Computed volume per atom and density of selected crystals of two elements

The volume per atom and density of 12 crystals of two elements were computed with the unnamed plane-wave code, using PBE, and are shown in the following table. The mean atomic mass in the table is not a result of the calculations. It follows directly from the formula.

```
crystal           volume per atom (Å³)  density (g/cm³)  mean atomic mass (u)
KBr (Immm)                        37.9            2.607                    60
SnTe (Pmmm)                       31.3            6.524                   123
RbTi (WC type)                    30.2            3.667                    67
Cd3Cl2 (R-3c)                     29.7            4.563                    82
Na2Ga (I4_1/amd)                  28.6            2.241                    39
Y2Se (R-3m)                       28.0            5.068                    86
Mg2Cl (P3_121)                    24.5            1.898                    28
ZnS4 (C2)                         22.5            2.856                    39
Ge4Sn (R-3m)                      21.6            6.287                    82
GaS3 (P6_3/mmc)                   18.7            3.675                    41
Cd4O3 (P-43m)                     17.1            6.915                    71
V2Be (P6_3/mmc)                   12.3            4.989                    37
```

The density ranges from 1.898 g/cm³ for Mg2Cl to 6.915 g/cm³ for Cd4O3. If one sorts the crystals by mean atomic mass, the density mostly increases along with it: a higher mean atomic mass tends to come with a higher density. The tendency does not hold for KBr and V2Be. With 60 u against 37 u, KBr has the higher mean atomic mass, but with 2.607 g/cm³ against 4.989 g/cm³, its density is lower. The volume per atom of KBr is 37.9 Å³, that of V2Be only 12.3 Å³. This difference accounts for the lower density of KBr, despite its heavier atoms, because density is the mean atomic mass divided by the volume per atom.